## Lattice parameter a and density computed for a set of crystals of space group Pm-3m that contain nitrogen

Calculations with PET-OMat-S in UPET 0.3.1 gave the lattice parameter a and density of the 20 crystals of space group Pm-3m that contain nitrogen listed here. The mean atomic mass required no calculation. It was determined from the formula of each crystal.

\begin{tabular}{lrrr}
\hline
crystal & a (Å) & mean atomic mass (u) & density (g/cm³) \\
\hline
CdIr3N & 4.1506 & 140.62 & 16.327 \\
TlMo3N & 4.1941 & 101.25 & 11.394 \\
V3CdN & 4.0205 & 55.85 & 7.135 \\
GaFe3N & 3.7170 & 50.25 & 8.125 \\
Ga3AlN4 & 4.2273 & 36.52 & 6.423 \\
Ti3InN4 & 4.3811 & 39.31 & 6.210 \\
HgIr3N & 4.1666 & 158.25 & 18.163 \\
Mn3GaN & 3.7779 & 49.71 & 7.654 \\
ScHf3N4 & 4.5254 & 79.56 & 11.404 \\
Zr4C3N & 4.6808 & 51.87 & 6.718 \\
VCo3N & 3.7596 & 48.35 & 7.554 \\
ZrHf3N4 & 4.5491 & 85.34 & 12.043 \\
CdNi3N & 3.8517 & 60.50 & 8.790 \\
Co3InN & 3.8515 & 61.13 & 8.883 \\
AlIn3N4 & 4.5917 & 53.43 & 7.332 \\
Ti4C3N & 4.3131 & 30.19 & 4.998 \\
Mn3ZnN & 3.7985 & 48.84 & 7.399 \\
ZnIr3N & 4.0807 & 131.21 & 16.032 \\
Ti3AlN4 & 4.2233 & 28.33 & 4.995 \\
Ti3GaN4 & 4.2727 & 33.67 & 5.734 \\
\hline
\end{tabular}

A higher mean atomic mass generally went together with a higher density. V3CdN was an exception when compared with Mn3GaN. Its mean atomic mass was higher, 55.85 u against 49.71 u, and yet its density was lower, 7.135 g/cm³ against 7.654 g/cm³. Its volume per atom of 13.00 Å³, against 10.78 Å³ for Mn3GaN, made V3CdN the less dense crystal even though its atoms were heavier. The comparison of Zr4C3N with VCo3N gave another exception. Zr4C3N had the higher mean atomic mass, at 51.87 u against 48.35 u, and yet its density was lower, at 6.718 g/cm³ against 7.554 g/cm³. The lower density of Zr4C3N compared with VCo3N, despite its heavier atoms, came from its larger volume per atom: 12.82 Å³ against 10.63 Å³. At 18.163 g/cm³, HgIr3N showed the highest density of the table. Ti3AlN4 showed the lowest density, at 4.995 g/cm³.